Comparing density of states near the Fermi level and formation energy across crystals of three elements

In this example we look at 18 crystals of three elements. For each of them the table gives the density of states near the Fermi level and formation energy, all calculated with r2SCAN using VASP.

| crystal | DOS within 0.2 eV of the Fermi level (states/eV per atom) | formation energy (eV/atom) |
|---|---|---|
| TaPt4Ge (P-6m2) | 0.6 | -0.366 |
| MgIr2Si (Heusler) | 0.3 | -0.613 |
| NiPtGe (Amm2) | 0.3 | -0.327 |
| AlInPt (half-Heusler) | 0.4 | -0.700 |
| HfTaSi (P4/nmm) | 0.4 | -0.691 |
| Ta5NbC3 (Cm) | 0.2 | -0.706 |
| Al4Co2Ni (Cm) | 0.4 | -0.449 |
| Au4TeSe5 (I4/m) | 0.4 | 0.063 |
| Hf2TaSi2 (P4/mbm) | 0.3 | -0.838 |
| Zr2InN (P6_3/mmc) | 0.4 | -1.251 |
| WMoN2 (Pmm2) | 0.5 | -0.331 |
| Ta2WB6 (R-3m) | 0.3 | -0.452 |
| SrPdP (P6_3/mmc) | 0.5 | -1.121 |
| LiBiSe3 (R-3c) | 0.6 | -0.281 |
| Al3Cu2Pt (P4/mmm) | 0.3 | -0.481 |
| Ni3PtSi4 (Pm) | 0.3 | -0.527 |
| Zr2NbN3 (P-6) | 0.6 | -1.553 |
| Si3Sn2C3 (Cm) | 0.1 | 0.488 |

Reading down the column, we find that the formation energy is highest for Si3Sn2C3, at 0.488 eV/atom, and lowest for Zr2NbN3, at -1.553 eV/atom. If we compare the formation energy with the density of states near the Fermi level, no clear pattern appears in these data.